We calculated the formation energy, mean nearest-neighbour distance and density of 11 crystals of space group P2_1/m that contain phosphorus with PBE, using VASP, and collect the values below.

```
crystal  formation energy (eV/atom)  mean nearest-neighbour distance (Å)  density (g/cm³)
SiGe2P4                       0.188                               2.3082             3.02
Al2AsP                       -0.279                               2.3996             2.90
KPH2                         -0.283                               1.8210             1.42
ZrHfCoP                      -0.937                               2.4802             9.09
Zr2NiP                       -1.022                               2.5043             6.72
Ga2AsP                       -0.244                               2.3917             4.53
Hf2CoP                       -0.936                               2.4693            11.47
In2AsP                       -0.117                               2.4949             4.90
GeSn2P4                       0.244                               2.4519             3.66
CsPH2O4                      -1.856                               1.4858             3.11
Si2GeP4                       0.134                               2.2716             2.66
```

The mean nearest-neighbour distance spans from 1.4858 Å for CsPH2O4 to 2.5043 Å for Zr2NiP. Crystals with a larger mean nearest-neighbour distance mostly have a higher density as well. Al2AsP and CsPH2O4 go against this tendency. Al2AsP has the larger mean nearest-neighbour distance (2.3996 Å against 1.4858 Å), yet its density, 2.90 g/cm³, is lower than that of CsPH2O4, 3.11 g/cm³. ZrHfCoP and GeSn2P4 nearly match in mean nearest-neighbour distance (2.4802 Å and 2.4519 Å). In density they are clearly apart, with 9.09 g/cm³ for ZrHfCoP and 3.66 g/cm³ for GeSn2P4. Going down the group in the series Al2AsP 2.3996 Å, Ga2AsP 2.3917 Å, In2AsP 2.4949 Å, the mean nearest-neighbour distance changes direction along the way.